This entry collects volume per atom, density of states near the Fermi level and net spin moment per atom for 9 crystals that contain erbium. The values come from r2SCAN calculations carried out in VASP 6.6.1. Unlike the other columns, the mean atomic mass is fixed by the formula and was not calculated.

```
crystal	structure	volume per atom (Å³)	DOS within 0.2 eV of the Fermi level (states/eV per atom)	mean atomic mass (u)	net moment per atom (μB)
ErSb	rock salt	29.833	3.62	144.5	1.4
ErAs	rock salt	24.201	3.48	121.1	1.5
ErS	rock salt	21.045	3.47	99.7	1.2
ErP	rock salt	22.005	2.51	99.1	1.5
ErH2	fluorite	11.443	2.18	56.4	0.9
ErNiSb	half-Heusler	20.666	2.09	115.9	1.0
ErAl3	Cu3Au type	18.470	1.92	62.1	0.7
ErCd	CsCl type	25.610	1.81	139.8	1.4
ErNiBi	half-Heusler	22.036	0.55	145.0	1.0
```

- Although the volume per atom is nearly equal for ErP and ErNiBi (22.005 Å³ against 22.036 Å³), their net spin moment per atom differs markedly: 1.5 μB against 1.0 μB.
- On the whole, the net spin moment per atom tends to be larger where the volume per atom is larger.
- ErSb does not follow this pattern: its volume per atom is larger than that of ErAs (29.833 Å³ against 24.201 Å³), yet its net spin moment per atom is smaller (1.4 μB against 1.5 μB).
- Comparing ErCd with ErP gives a further exception. Although the volume per atom is larger for ErCd (25.610 Å³) than for ErP (22.005 Å³), the net spin moment per atom of ErCd (1.4 μB) is smaller than that of ErP (1.5 μB).
- Averaged over the 4 crystals that have the rock-salt structure, the net spin moment per atom is 1.4 μB, compared with 1.0 μB for the others.